## Calculated mean nearest-neighbour distance and density of crystals of space group Cmce

This table holds the mean nearest-neighbour distance and density that I calculated for 12 crystals of space group Cmce. The calculations were done with LDA in CP2K 2026.2. I derived the mean atomic mass from each formula. It is not a calculated result.

```
crystal  mean nearest-neighbour distance (Å)  density (g/cm³)  mean atomic mass (u)
Bi                                     3.275            11.37                208.98
ZrTe2                                  2.865             6.47                115.47
In                                     2.813             6.96                114.82
La2Ni3                                 2.620             8.42                 90.78
As                                     2.471             5.91                 74.92
Ga                                     2.460             6.24                 69.72
CoGe2                                  2.423             8.27                 68.06
LaSO                                   2.276             5.55                 62.32
P                                      2.217             2.91                 30.97
SnO                                    2.128             6.64                 67.35
InAg3O2                                2.084             7.37                 78.40
InCu3O2                                1.918             6.20                 56.24
```

- On the whole, a higher mean atomic mass goes with a larger mean nearest-neighbour distance in this table.
- InAg3O2 and CoGe2 are an exception. InAg3O2 has the higher mean atomic mass (78.40 u against 68.06 u). Yet its mean nearest-neighbour distance is smaller, at 2.084 Å against 2.423 Å.
- I find the largest mean nearest-neighbour distance for Bi (3.275 Å) and the smallest for InCu3O2 (1.918 Å).